The table below lists the longitudinal speed of sound, Poisson's ratio, volume per atom and Debye temperature of 13 crystals that contain magnesium, all of which I calculated with MACE-MPA-0 in MACE.

| crystal | longitudinal speed of sound (km/s) | Poisson's ratio | volume per atom (Å³) | elastic Debye temperature (K) |
|---|---|---|---|---|
| MgTe (zinc blende) | 3.736 | 0.355 | 34.149 | 183.0 |
| Mg3Zn5Te8 (Pm) | 3.739 | 0.318 | 31.675 | 203.6 |
| MgAlAu (half-Heusler) | 3.792 | 0.341 | 20.237 | 228.7 |
| MgZn2Se3 (P3m1) | 4.352 | 0.316 | 24.913 | 257.9 |
| MgTaZnRe (F-43m) | 4.347 | 0.365 | 15.818 | 267.8 |
| MgCdSe2O8 (C2/m) | 4.712 | 0.266 | 14.020 | 365.4 |
| Mg2Zn5CdO8 (P1) | 5.728 | 0.360 | 12.839 | 383.1 |
| MgZn5O6 (Cm) | 6.061 | 0.357 | 12.368 | 414.3 |
| MgZnSnO4 (Pmc2_1) | 6.046 | 0.344 | 11.910 | 432.3 |
| Mg2Zn2GeSn3O12 (R3) | 6.313 | 0.321 | 11.399 | 479.9 |
| Mg6ScAl2GaO12 (Pm) | 7.612 | 0.384 | 11.579 | 490.4 |
| MgO (zinc blende) | 8.140 | 0.304 | 12.195 | 624.4 |
| Mg4ZnO5 (Immm) | 8.316 | 0.232 | 9.749 | 758.8 |

Where one crystal has a larger volume per atom than another, its Debye temperature is usually lower. The tendency does not hold for MgO and Mg2Zn2GeSn3O12: with 12.195 Å³ the volume per atom of MgO is larger than the 11.399 Å³ of Mg2Zn2GeSn3O12, while the Debye temperature of MgO, 624.4 K, is higher than that of Mg2Zn2GeSn3O12, 479.9 K. Of the crystals listed, MgTe has the largest volume per atom, 34.149 Å³, and Mg4ZnO5 the smallest, 9.749 Å³.